## Calculated effective electron mass and band gap of crystals that contain zirconium

Below, 14 crystals that contain zirconium are listed together with their effective electron mass and band gap, which were obtained from LDA calculations in CP2K 2026.2. All calculations were performed on structures previously relaxed with PBE.

```
crystal	structure	electron mass (mₑ)	band gap (eV)
ZrO2	P4_2/nmc	0.78	3.9
NaLaZr2O6	Amm2	0.75	3.3
KLaZr2O6	Pmm2	0.65	3.2
KScZr2O6	Pmm2	2.73	2.9
Sc4ZrTi2O12	R-3	2.37	2.9
Zr3Ti2Pb5O15	R3m	0.75	2.6
ZrSi3Ge2N8	Pm	0.55	2.2
ZrTiPb2O6	Amm2	0.31	2.1
ZrTi2Pb3O9	P4mm	0.91	1.8
ZrTiN2O	Cc	1.31	1.6
ZrTiMn2O6	R3	2.11	1.2
Zr2As3PS12	Pm	0.74	0.8
Zr3Si5C8	P3m1	0.85	0.7
ZrTiNi2O6	R3	2.48	0.7
```

- Although Zr3Ti2Pb5O15 and Zr2As3PS12 have almost equal effective electron masses (0.75 mₑ and 0.74 mₑ), their band gaps are clearly different, at 2.6 eV and 0.8 eV.
- No consistent trend of the band gap with the effective electron mass could be identified in the table.
- The 11 crystals that contain oxygen have a mean band gap of 2.4 eV. For the others, the mean is 1.2 eV.